Calculated mean nearest-neighbour distance, density and density of states near the Fermi level for crystals of space group P4/nmm that contain niobium

For 13 crystals of space group P4/nmm that contain niobium I computed the mean nearest-neighbour distance, density and density of states near the Fermi level with r2SCAN in VASP, and the results are collected in the table below.

\begin{tabular}{lrrr}
\hline
crystal & mean nearest-neighbour distance (Å) & density (g/cm³) & DOS within 0.2 eV of the Fermi level (states/eV per atom) \\
\hline
TaNb & 2.8589 & 12.6 & 1.395 \\
NbAg & 2.8275 & 9.4 & 0.744 \\
NbPdGe & 2.6043 & 9.0 & 0.656 \\
NbW & 2.7817 & 13.6 & 0.643 \\
NbCrC & 2.0405 & 7.5 & 0.535 \\
NbMoC & 2.1124 & 8.5 & 0.499 \\
NbAlC & 2.0635 & 5.6 & 0.449 \\
NbSiC & 1.9676 & 6.2 & 0.444 \\
NbVC & 2.0567 & 7.1 & 0.406 \\
Nb2CN & 2.2055 & 8.0 & 0.402 \\
ZrNbN2 & 2.1957 & 7.7 & 0.352 \\
NbSiBi & 2.7437 & 9.3 & 0.267 \\
NbSiAs & 2.6106 & 6.7 & 0.183 \\
\hline
\end{tabular}

Crystals with a higher density tend to have a larger mean nearest-neighbour distance as well, though the trend is not strict. This does not hold for NbMoC and NbSiAs: the density of NbMoC is higher (8.5 g/cm³ compared with 6.7 g/cm³), but its mean nearest-neighbour distance is smaller, 2.1124 Å against 2.6106 Å. Looking at the density, the extremes are NbW at 13.6 g/cm³ and NbAlC at 5.6 g/cm³. Splitting the table, the 6 crystals that contain carbon come to a mean density of 7.2 g/cm³, and the others to 9.8 g/cm³.